Crystals that contain sulfur compared by band gap and effective electron mass

For 10 crystals that contain sulfur, the table gives band gap and effective electron mass. Everything in it was computed with PBEsol in VASP 6.6.1.

| crystal | band gap (eV) | electron mass (mₑ) |
|---|---|---|
| Cd4TeSeS2 (Pmm2) | 0.4 | 0.07 |
| Ga4Ge2SeS (I-4) | 0.5 | 0.04 |
| Hg3Pb2S5 (I-4m2) | 0.6 | 0.36 |
| ZnAu2SiS4 (I-4) | 0.6 | 0.12 |
| ZrS2 (P4_2/nmc) | 0.7 | 0.15 |
| Pb6SeS5 (P-6m2) | 1.2 | 0.27 |
| RbLiS2 (P3m1) | 1.4 | 0.72 |
| Na2CaYCuS4 (P-42m) | 1.5 | 0.47 |
| SiGe2S6 (C2) | 1.6 | 0.52 |
| MgZn5S6 (Pmm2) | 2.2 | 0.18 |

Going up in effective electron mass, the band gap mostly goes up as well: a larger effective electron mass tends to come with a larger band gap. RbLiS2 doesn't fit that tendency. Its effective electron mass is larger than that of MgZn5S6 (0.72 mₑ against 0.18 mₑ), yet its band gap is smaller (1.4 eV against 2.2 eV).